### Table: density, mean nearest-neighbour distance and maximum zone-centre phonon frequency without LO shift of crystals that contain oxygen

We look at 10 crystals that contain oxygen. Their density, mean nearest-neighbour distance and maximum zone-centre phonon frequency without LO shift were calculated with MACE-MPA-0. The code was MACE. The mean atomic mass does not depend on the method. It follows from the formula.

```
crystal      structure  density (g/cm³)  mean nearest-neighbour distance (Å)  max. phonon at Γ, no LO shift (cm⁻¹)  mean atomic mass (u)
RbLiTa2O6         Pmm2            6.884                                 2.04                                   826                 55.03
Ba3ZrHfSnO9       Amm2            6.984                                 2.27                                   710                 62.96
MgBe3O4             Pm            2.888                                 1.68                                   859                 14.42
CoP2O6        P4_2/mnm            4.637                                 1.72                                   852                 24.10
TiSiSn2O8          P-1            5.635                                 1.89                                   781                 36.78
Y3TiO6           P-62m            3.870                                 2.06                                   613                 41.06
RbLi6BiO6         R-3m            4.465                                 2.09                                   563                 30.86
Mg4PdO6           R-3c            4.063                                 2.03                                   640                 27.24
Li2TaNbO6           C2            5.039                                 2.00                                   725                 38.37
Ba2CrReO6        Fm-3m            7.506                                 2.18                                   606                 60.89
```

Crystals with a higher maximum zone-centre phonon frequency without LO shift mostly have a smaller mean nearest-neighbour distance. RbLiTa2O6 and Li2TaNbO6 are one exception. The maximum zone-centre phonon frequency without LO shift of RbLiTa2O6 is higher (826 cm⁻¹ against 725 cm⁻¹). But its mean nearest-neighbour distance is larger (2.04 Å against 2.00 Å). The maximum zone-centre phonon frequency without LO shift ranges from 563 cm⁻¹ for RbLi6BiO6 to 859 cm⁻¹ for MgBe3O4.